The table gives the electronic permittivity and volume per atom calculated for 7 crystals of two elements. The calculations were performed with the unnamed plane-wave code at the r2SCAN level.

| crystal | structure | electronic relative permittivity | volume per atom (Å³) |
|---|---|---|---|
| Al2Te5 | I4/m | 10.3 | 33.218 |
| ZrSe2 | I-42d | 5.7 | 34.080 |
| SiS2 | C222_1 | 4.8 | 24.021 |
| PbF2 | Pnma | 3.4 | 15.963 |
| BeSe | zinc blende | 5.6 | 17.194 |
| CdS | P3m1 | 5.5 | 25.390 |
| GeSe2 | C222_1 | 6.9 | 30.813 |

Among the crystals considered, ZrSe2 has the largest volume per atom, at 34.080 Å³, while the smallest volume per atom, 15.963 Å³, is obtained for PbF2. On the whole, crystals with a larger volume per atom are found to have a higher electronic permittivity. Contrary to this tendency, ZrSe2 has a larger volume per atom than Al2Te5 (34.080 Å³ against 33.218 Å³), while its electronic permittivity is lower (5.7 against 10.3).